### Results for films with (11-20) faces that contain phosphorus: minimum direct gap, electron affinity, ionisation energy and surface energy

Each of the 14 films with (11-20) faces that contain phosphorus in the table has its minimum direct gap, electron affinity, ionisation energy and surface energy listed, as calculated with PBEsol in Quantum ESPRESSO.

| crystal | crystal structure | film | minimum direct gap (eV) | electron affinity (eV) | ionisation energy (eV) | surface energy (J/m²) |
|---|---|---|---|---|---|---|
| Al4InP5(11-20) | R3m | 5.9 Å | 0.46 | 5.1 | 5.6 | 1.0 |
| Al5As3P2(11-20) | R3m | 7.9 Å | 1.37 | 4.4 | 5.5 | 0.9 |
| Al2InP3(11-20) | P3m1 | 7.9 Å | 1.51 | 4.3 | 5.6 | 0.8 |
| Al4AsP3(11-20) | R3m | 3.9 Å | 2.21 | 3.8 | 5.9 | 0.8 |
| Al2GaInP4(11-20) | P3m1 | 9.8 Å | 1.64 | 4.0 | 5.5 | 0.7 |
| GaIn3P4(11-20) | R3m | 6.1 Å | 0.79 | 4.7 | 5.3 | 0.7 |
| Al3In2As3P2(11-20) | R3m | 8.1 Å | 1.47 | 4.2 | 5.3 | 0.7 |
| Al3In2AsP4(11-20) | R3m | 4.0 Å | 2.09 | 3.8 | 5.7 | 0.7 |
| AlInAsP(11-20) | R3m | 8.1 Å | 1.54 | 4.1 | 5.3 | 0.6 |
| GaTlAsP(11-20) | R3m | 8.3 Å | 0.83 | 4.2 | 5.0 | 0.5 |
| Ga3SbP2(11-20) | P3m1 | 4.0 Å | 1.69 | 3.8 | 5.3 | 0.5 |
| Al4GaSb4P(11-20) | R3m | 4.3 Å | 1.54 | 3.8 | 5.2 | 0.5 |
| GaInBP3(11-20) | P3m1 | 7.5 Å | 1.04 | 4.3 | 5.2 | 0.4 |
| In5Sb3AsP(11-20) | R3m | 4.5 Å | 1.48 | 3.7 | 5.0 | 0.4 |

No crystal here exceeds the minimum direct gap of Al4AsP3(11-20), which is 2.21 eV, and none falls below that of Al4InP5(11-20), which is 0.46 eV. In most pairs, the crystal with the larger minimum direct gap has the smaller electron affinity. Compare Al2GaInP4(11-20) with In5Sb3AsP(11-20). With 1.64 eV, Al2GaInP4(11-20) has a larger minimum direct gap than In5Sb3AsP(11-20) (1.48 eV), and still its electron affinity of 4.0 eV is larger than that of In5Sb3AsP(11-20), which is 3.7 eV.